# Data set on sheets that contain iodine, with energy above the bulk, minimum direct gap, ionisation energy and electron affinity

Listed are 14 sheets that contain iodine with their energy above the bulk, minimum direct gap, ionisation energy and electron affinity, as calculated in Quantum ESPRESSO 7.5 with PBE+D3(BJ).

```json
[
  {"crystal": "LiIO4", "form": "4 layers", "energy above the bulk (J/m²)": 0.34, "minimum direct gap (eV)": 1.821, "ionisation energy (eV)": 8.420, "electron affinity (eV)": 6.6},
  {"crystal": "IO3", "form": "single layer", "energy above the bulk (J/m²)": 0.31, "minimum direct gap (eV)": 1.991, "ionisation energy (eV)": 8.047, "electron affinity (eV)": 6.1},
  {"crystal": "CaCdI4", "form": "4 layers", "energy above the bulk (J/m²)": 0.22, "minimum direct gap (eV)": 2.489, "ionisation energy (eV)": 6.449, "electron affinity (eV)": 4.1},
  {"crystal": "BiI3", "form": "3 layers", "energy above the bulk (J/m²)": 0.22, "minimum direct gap (eV)": 2.441, "ionisation energy (eV)": 6.359, "electron affinity (eV)": 3.9},
  {"crystal": "BiSbS2I2", "form": "single layer", "energy above the bulk (J/m²)": 0.56, "minimum direct gap (eV)": 1.871, "ionisation energy (eV)": 6.193, "electron affinity (eV)": 4.4},
  {"crystal": "HgI2", "form": "single layer", "energy above the bulk (J/m²)": 0.24, "minimum direct gap (eV)": 1.842, "ionisation energy (eV)": 6.108, "electron affinity (eV)": 4.3},
  {"crystal": "CdPbI4", "form": "2 layers", "energy above the bulk (J/m²)": 0.22, "minimum direct gap (eV)": 2.480, "ionisation energy (eV)": 6.104, "electron affinity (eV)": 3.9},
  {"crystal": "MgPb3I8", "form": "2 layers", "energy above the bulk (J/m²)": 0.21, "minimum direct gap (eV)": 2.583, "ionisation energy (eV)": 6.097, "electron affinity (eV)": 3.6},
  {"crystal": "Sb2SeSI2", "form": "2 layers", "energy above the bulk (J/m²)": 0.57, "minimum direct gap (eV)": 1.466, "ionisation energy (eV)": 6.025, "electron affinity (eV)": 4.6},
  {"crystal": "AsI3", "form": "4 layers", "energy above the bulk (J/m²)": 0.22, "minimum direct gap (eV)": 2.037, "ionisation energy (eV)": 6.011, "electron affinity (eV)": 4.1},
  {"crystal": "Li4I2O", "form": "3 layers", "energy above the bulk (J/m²)": 0.42, "minimum direct gap (eV)": 4.581, "ionisation energy (eV)": 5.974, "electron affinity (eV)": 1.7},
  {"crystal": "CdGeI4", "form": "2 layers", "energy above the bulk (J/m²)": 0.23, "minimum direct gap (eV)": 2.381, "ionisation energy (eV)": 5.844, "electron affinity (eV)": 4.0},
  {"crystal": "Sb2S2IBr", "form": "2 layers", "energy above the bulk (J/m²)": 0.49, "minimum direct gap (eV)": 1.671, "ionisation energy (eV)": 5.637, "electron affinity (eV)": 4.0},
  {"crystal": "AuI", "form": "3 layers", "energy above the bulk (J/m²)": 0.34, "minimum direct gap (eV)": 1.657, "ionisation energy (eV)": 4.832, "electron affinity (eV)": 3.4}
]
```

In energy above the bulk, the table spanned 0.21 J/m² (MgPb3I8) to 0.57 J/m² (Sb2SeSI2). In most pairs of crystals, the one with the higher energy above the bulk had the smaller minimum direct gap. Against this tendency, Li4I2O had a higher energy above the bulk than AsI3 (0.42 J/m² and 0.22 J/m²) but a larger minimum direct gap (4.581 eV and 2.037 eV). Crystals that contain sulfur, 3 in all, averaged 0.54 J/m² in energy above the bulk, against 0.27 J/m² for the remaining ones.